For 16 point defects in crystals that contain platinum, we calculated the distance to the site's neighbours, density of states near the Fermi level and change in volume per atom with PBEsol, using VASP 6.6.1. The results are given below.

| crystal | crystal structure | defect | mean distance to neighbours (Å) | DOS within 0.4 eV of the Fermi level (states/eV per atom) | change in volume (%) |
|---|---|---|---|---|---|
| PtSi | Pnma | 12.5% Sb | 2.76 | 0.288 | 4.8 |
| Fe2Ni3Pt3 | P4mm | 16.7% Au | 2.65 | 1.006 | 3.5 |
| Pd2Pt2GeSn | Pmmm | 25% In | 2.89 | 0.364 | 2.3 |
| Ni3PtSi4 | Pm | 8.33% Au | 2.63 | 0.293 | 2.2 |
| La2AuPt | Amm2 | 12.5% Sr | 3.20 | 0.748 | 0.6 |
| TiPt3 | Cmmm | 12.5% Zr, −0.5% biaxial strain in the (110) plane | 2.79 | 0.515 | 0.6 |
| FeCoNiPt | P2/m | 25% Zn | 2.60 | 0.988 | 0.5 |
| Ag2Pt3 | C2/m | 8.33% Cd | 2.82 | 0.847 | 0.4 |
| PtMo3 | Pm-3n | 12.5% Au | 2.79 | 0.932 | 0.3 |
| PtTe | R-3m | Ga-doped, cell of 28 atoms | 2.70 | 0.462 | 0.1 |
| PtAs | NiAs type | 6.25% Ge | 2.58 | 0.494 | −0.2 |
| PtRu3 | Pmm2 | 12.5% Zn | 2.68 | 1.031 | −0.3 |
| Pt2Si | Fmmm | Fe-doped, +1.2% biaxial strain in the (110) plane, cell of 24 atoms | 2.66 | 0.348 | −0.4 |
| CaPt5 | P6/mmm | Zr-doped, cell of 36 atoms | 3.32 | 0.672 | −0.4 |
| PdPtSiGe | Pm | 25% Ga | 2.66 | 0.251 | −0.6 |
| TiAlCoPt | Pmmm | 25% Ni | 2.64 | 0.875 | −1.6 |

The largest distance to the site's neighbours in the set belongs to Zr-doped CaPt5, at 3.32 Å, while PtAs with 6.25% Ge has the smallest distance to the site's neighbours, at 2.58 Å. No systematic trend connects the distance to the site's neighbours with the change in volume per atom in the table. Fe2Ni3Pt3 with 16.7% Au and TiAlCoPt with 25% Ni have nearly the same distance to the site's neighbours (2.65 Å and 2.64 Å) but clearly different values of the change in volume per atom (3.5 % and −1.6 %).